For 9 point defects in crystals that contain yttrium, the maximum shift of a host atom, gap between filled and empty levels and outward shift of the neighbours were calculated with PBE using VASP, and the results are given in the following table.

| crystal | crystal structure | defect | max. shift of a host atom (Å) | gap between filled and empty levels (eV) | mean outward shift of neighbours (Å) |
|---|---|---|---|---|---|
| Y3ZnTlP4 | P-43m | Y vacancy, cell of 35 atoms | 0.3 | 0.0 | 0.24 |
| YScInN3 | Cmmm | Y vacancy (site 2 of 2), cell of 23 atoms | 0.2 | 0.0 | 0.11 |
| YScAlN3 | P3m1 | Y-on-Sc antisite, cell of 24 atoms | 0.1 | 0.4 | 0.06 |
| LaYTa2O8 | P2 | Ta vacancy (site 1 of 2), cell of 23 atoms | 0.4 | 0.0 | 0.21 |
| YSc6InN8 | Cmmm | N vacancy (next to 2 In and 4 Sc), cell of 31 atoms | 0.1 | 0.0 | 0.04 |
| LaYAl2O6 | R32 | Y-on-La antisite, cell of 40 atoms | 0.1 | 4.7 | -0.10 |
| YAl3Ga2N6 | Cm | Ga-on-Al antisite (site 1 of 3), cell of 36 atoms | 0.1 | 2.3 | 0.05 |
| Y2ScInN4 | R3m | Y-on-In antisite, cell of 32 atoms | 0.0 | 0.7 | 0.02 |
| Y9Sc2InN12 | C2/m | Sc-on-Y antisite (site 3 of 4), cell of 24 atoms | 0.1 | 0.5 | -0.06 |

The outward shift of the neighbours and the gap between filled and empty levels generally moved in opposite directions: a larger outward shift of the neighbours mostly went with a smaller gap between filled and empty levels. Compared with the N vacancy in YSc6InN8, the Y-on-Sc antisite in YScAlN3 had a larger outward shift of the neighbours, 0.06 Å against 0.04 Å, and yet a larger gap between filled and empty levels, 0.4 eV against 0.0 eV, contrary to the tendency. Splitting the table gave a mean gap between filled and empty levels of 2.5 eV for the 3 crystals that contain aluminium and of 0.2 eV for the others.